### Densities for crystals that contain tungsten

This table holds densities of 10 crystals that contain tungsten. None of it is measured. I calculated everything with PET-OMAD-S in UPET. The mean atomic mass is not a calculated result. It follows from the formula.

```
crystal,structure,mean atomic mass (u),density (g/cm³)
TiAl4W,Amm2,56.61,6.143
W2Si3C5,R3m,51.20,7.560
MgWN2,P6_3/mmc,59.04,10.172
NbWCN,Pmm2,75.69,11.970
Ta2PtWSi4,Pm,106.64,11.979
NbWMo2,Cmmm,117.16,12.224
TiTa2W2C5,C2/m,83.75,13.291
Ta2WN3,P3,97.96,14.733
TiTa2W,C2/c,148.40,14.789
NiW3,Cu3Au type,152.55,17.573
```

The density ranges from 6.143 g/cm³ for TiAl4W to 17.573 g/cm³ for NiW3. Where the density is higher, the mean atomic mass is mostly higher as well. One exception: TiTa2W2C5 has a higher density than Ta2PtWSi4, 13.291 g/cm³ against 11.979 g/cm³, but its mean atomic mass is lower, 83.75 u against 106.64 u. More room per atom explains the result. Ta2PtWSi4 has heavier atoms than TiTa2W2C5, but a volume per atom of 14.783 Å³ against 10.463 Å³ makes it the less dense of the two. Ta2WN3 and TiTa2W have nearly the same density, 14.733 g/cm³ and 14.789 g/cm³, but clearly different mean atomic masses: 97.96 u and 148.40 u.